# Table of formation energy and band gap for crystals of space group R3m that contain sulfur

The table holds calculated formation energy and band gap. It covers 10 crystals of space group R3m that contain sulfur. The calculations used PBEsol in Quantum ESPRESSO 7.5. The mass column needs no calculation. The formula fixes it.

| crystal | formation energy (eV/atom) | mean atomic mass (u) | band gap (eV) |
|---|---|---|---|
| MgSnCS | 0.363 | 46.77 | 0.000 |
| Hg4SnTeS4 | -0.129 | 117.69 | 0.000 |
| Hg2Pb3SeS4 | -0.355 | 123.00 | 0.000 |
| CdGe3S4 | -0.357 | 57.32 | 0.000 |
| MnZnSeS | -0.408 | 57.84 | 0.000 |
| Zn2Pb3Se2S3 | -0.434 | 100.65 | 0.736 |
| TaCu3Se3S | -0.518 | 80.07 | 1.573 |
| Cd2Pb3SeS4 | -0.535 | 105.36 | 0.524 |
| MnZnS2 | -0.617 | 46.11 | 0.222 |
| MgZn3S4 | -0.962 | 43.59 | 2.183 |

In most cases a higher formation energy goes with a smaller band gap. This is a tendency, not a law. Compare Zn2Pb3Se2S3 and MnZnS2. The formation energy of Zn2Pb3Se2S3 is higher: -0.434 eV/atom against -0.617 eV/atom. But its band gap is larger: 0.736 eV against 0.222 eV.